# Computed minimum direct gap and mean nearest-neighbour distance in crystals of space group P4/mmm

The table lists the minimum direct gap and mean nearest-neighbour distance of 16 crystals of space group P4/mmm, calculated with LDA in VASP. Unlike the other columns, the mean atomic mass is not calculated but taken from the formula of each crystal.

```
crystal     minimum direct gap (eV)  mean nearest-neighbour distance (Å)  mean atomic mass (u)
W3MoO12                         0.2                               1.8909                 52.47
LiGaO2                          1.5                               1.8922                 27.17
LaYAl2O6                        3.5                               1.9901                 37.78
Ca2TaAlO6                       2.2                               2.0150                 38.41
HfTiGe2O6                       1.6                               2.0794                 46.76
BaCaTi2O6                       2.1                               2.0809                 36.91
NbInPb2O6                       1.6                               2.1352                 71.81
Ca2ScBiO6                       0.3                               2.1439                 43.01
Ba2ScTaO6                       1.0                               2.1529                 59.66
ZrSnPb2O6                       2.4                               2.1943                 72.03
SrHf2PbO6                       3.3                               2.1991                 74.78
Cs2TaNbO6                       1.3                               2.2030                 63.57
BaZr2PbO6                       3.5                               2.2350                 62.30
Na2CaH2Cl2                      2.2                               2.4724                 22.71
Mg3ZnS4                         1.6                               2.5192                 33.32
Cs2LiBiCl6                      1.2                               2.7589                 69.44
```

The mean atomic mass does not follow the mean nearest-neighbour distance in any clear way for these crystals. With 2.1352 Å and 2.1439 Å, NbInPb2O6 and Ca2ScBiO6 are nearly matched in mean nearest-neighbour distance. In mean atomic mass, however, they differ clearly: 71.81 u for NbInPb2O6 and 43.01 u for Ca2ScBiO6. Of the crystals in the table, Cs2LiBiCl6 has the largest mean nearest-neighbour distance at 2.7589 Å, and W3MoO12 has the smallest, at 1.8909 Å.